# Calculated outward shift of the neighbours and density of states near the Fermi level of germanium vacancies

Using GPAW at the PBEsol level, the outward shift of the neighbours and density of states near the Fermi level were worked out for 17 germanium vacancies, as the table shows.

```
crystal	crystal structure	defect	mean outward shift of neighbours (Å)	DOS within 0.4 eV of the Fermi level (states/eV per atom)
V6GaGe	Pm-3	Ge vacancy, cell of 31 atoms	0.014	1.41
LiPd2Ge	Heusler	Ge vacancy, cell of 31 atoms	0.016	0.46
Ge	Pm-3m	Ge vacancy, cell of 31 atoms	0.055	0.45
Ca2Pd3Ge	R-3m	Ge vacancy, cell of 23 atoms	0.023	0.38
WGe2	I4/mmm	Ge vacancy, cell of 26 atoms	-0.035	0.37
WMoSi3Ge	P4mm	Ge vacancy, cell of 23 atoms	-0.052	0.37
W2MoSi3Ge3	Cm	Ge vacancy (next to 2 Ge, 2 Mo, 3 Si and 3 W), cell of 26 atoms	-0.051	0.35
TaGe2	P6_222	Ge vacancy, cell of 26 atoms	-0.055	0.33
W2Si3Ge	Amm2	Ge vacancy, cell of 35 atoms	-0.058	0.30
Ge4Sn	Imm2	Ge vacancy (site 5 of 5), cell of 29 atoms	-0.480	0.27
Si3Ge2C	P3m1	Ge vacancy (site 2 of 2), cell of 23 atoms	-0.511	0.25
Si2Ge3Sn	P3m1	Ge vacancy (next to 1 Si and 3 Sn), cell of 23 atoms	-0.365	0.24
SiGe2Sn	R3m	Ge vacancy (next to 1 Si and 3 Sn), cell of 27 atoms	-0.453	0.22
Si2Ge5Sn	P3m1	Ge vacancy (next to 4 Si), cell of 31 atoms	-0.603	0.20
GeSn	wurtzite	Ge vacancy, cell of 35 atoms	-0.421	0.20
GeSn2C	R3m	Ge vacancy, cell of 27 atoms	-0.375	0.19
Ge7C	P-3m1	Ge vacancy (site 5 of 7), cell of 47 atoms	-0.473	0.18
```

Broadly, the crystals with the higher densities of states near the Fermi level were also those with the larger outward shifts of the neighbours. A counterexample came from the Ge vacancy in Si3Ge2C and the Ge vacancy in GeSn2C: with 0.25 states/eV per atom the density of states near the Fermi level of the Ge vacancy in Si3Ge2C was higher than the 0.19 states/eV per atom of the Ge vacancy in GeSn2C, but its outward shift of the neighbours of -0.511 Å was smaller than -0.375 Å. The mean outward shift of the neighbours was -0.450 Å for the 6 crystals that contain tin and -0.102 Å for the remainder.